Calculated minimum direct gaps for crystals that contain niobium

This table covers 7 crystals that contain niobium. The columns give minimum direct gaps, calculated with revTPSS using VASP. Before these calculations, the structures had been relaxed with PBEsol. The mean atomic mass is not a result of the calculations. It follows from the formula.

| crystal | minimum direct gap (eV) | mean atomic mass (u) |
|---|---|---|
| Li2NbVO6 (R3) | 2.8 | 25 |
| LiNbO3 (R3c) | 3.6 | 30 |
| KNaNb2O6 (R3) | 2.3 | 34 |
| NaLiTaNbO6 (R3) | 3.3 | 40 |
| K2TaNbO6 (Pm) | 2.3 | 45 |
| TaNbAs2O8 (Pm) | 2.1 | 46 |
| La3Y3TaNbS14 (P1) | 1.1 | 64 |

Where the minimum direct gap is larger, the mean atomic mass is usually lower. One exception involves LiNbO3 and Li2NbVO6. Of the two, LiNbO3 has the larger minimum direct gap, 3.6 eV to 2.8 eV. Its mean atomic mass, at 30 u, is higher than the 25 u of Li2NbVO6.